# Crystals that contain zinc: minimum direct gaps

Here are 8 crystals that contain zinc with their minimum direct gaps. The values come from AM05 calculations run in Quantum ESPRESSO. All structures come from an earlier relaxation with r2SCAN. Mean atomic mass is listed for reference. It follows from the formula.

| crystal | structure | minimum direct gap (eV) | mean atomic mass (u) |
|---|---|---|---|
| Zn3CdHgSe5 | Imm2 | 0.39 | 90.4 |
| Zn2BeHg3S6 | Cm | 0.51 | 77.8 |
| Zn2SeS | P3m1 | 1.40 | 60.4 |
| Zn5Se2S3 | R3m | 1.43 | 58.1 |
| MgZn4O5 | I-4m2 | 1.04 | 36.6 |
| ZnO2 | Pa-3 | 2.27 | 32.5 |
| Mg3ZnSi2Sn2O12 | P1 | 2.56 | 31.2 |
| MgZn3F8 | Immm | 4.19 | 31.0 |

MgZn3F8 has the largest minimum direct gap in the table at 4.19 eV, and Zn3CdHgSe5 the smallest at 0.39 eV. As a rule, though with exceptions, the mean atomic mass is lower where the minimum direct gap is larger. This does not hold for Zn2SeS and MgZn4O5, though: the minimum direct gap of Zn2SeS is larger (1.40 eV compared with 1.04 eV), yet its mean atomic mass is higher than that of MgZn4O5 (60.4 u compared with 36.6 u). The 3 crystals that contain magnesium have a mean minimum direct gap of 2.60 eV, the others one of 1.20 eV.